## Crystals that contain cadmium: calculated maximum zone-centre phonon frequencies without LO shift

The following table summarises calculated maximum zone-centre phonon frequencies without LO shift for 9 crystals that contain cadmium, obtained with rev-vdW-DF2 in Quantum ESPRESSO. Unlike the other columns, the mean atomic mass does not come from the calculations. It is fixed by the formula of each crystal.

```
crystal             max. phonon at Γ, no LO shift (cm⁻¹)  mean atomic mass (u)
Al2CdSnO6 (P-3m1)                                  847.4                  38.1
CdPbO2 (P4mm)                                      459.5                  87.9
Cd2PI (P3m1)                                       288.2                  95.7
CdO (rock salt)                                    249.9                  64.2
ZnCdSe2 (P-3m1)                                    187.7                  83.9
ZnCdTe2 (P-3m1)                                    164.4                 108.2
CdSe (zinc blende)                                 160.8                  95.7
InCd3 (Cu3Au type)                                 122.5                 113.0
CdTe (rock salt)                                    76.5                 120.0
```

Sorting the crystals by maximum zone-centre phonon frequency without LO shift reveals a general tendency for the mean atomic mass to be lower where the maximum zone-centre phonon frequency without LO shift is higher. The trend does not hold for every pair. For CdPbO2 the maximum zone-centre phonon frequency without LO shift is 459.5 cm⁻¹, higher than the 249.9 cm⁻¹ of CdO, but the mean atomic mass of CdPbO2 is 87.9 u, which is higher than the 64.2 u found for CdO. The maximum zone-centre phonon frequency without LO shift ranges from 76.5 cm⁻¹ for CdTe to 847.4 cm⁻¹ for Al2CdSnO6. The 3 crystals that contain oxygen have a mean maximum zone-centre phonon frequency without LO shift of 518.9 cm⁻¹, while the mean for the remaining crystals is 166.7 cm⁻¹.